A computational survey of band gaps in crystals that contain cadmium

For 8 crystals that contain cadmium, the band gaps were determined by calculation. The method was mBJ and the code was VASP 6.6.1. The calculations employ structures relaxed in advance with PBE. The mean atomic mass is not a calculated quantity but follows directly from the chemical formula.

```
crystal      structure  mean atomic mass (u)  band gap (eV)
Cd7Te2Se2S3       Imm2                    93            1.6
CdTe          wurtzite                   120            1.7
CdS           wurtzite                    72            2.7
Mg2ZnCdO4       P4/mmm                    36            2.2
Cd2HgTe3          Imm2                   135            1.0
MgZn3Cd3O7          Cm                    48            2.0
Zn3CdSe4          P3m1                    78            2.2
CdPbTeSe           R3m                   132            0.7
```

Across the table, the band gap spans from 0.7 eV in CdPbTeSe up to 2.7 eV in CdS. In broad terms, the band gap tends to be smaller where the mean atomic mass is higher. Comparing CdS with Mg2ZnCdO4 illustrates a departure from the trend. With a mean atomic mass of 72 u against 36 u, CdS might be expected to follow the pattern, yet its band gap of 2.7 eV is larger than the 2.2 eV found for Mg2ZnCdO4. The mean band gap is 1.2 eV for the 4 crystals that contain tellurium and 2.3 eV for all others.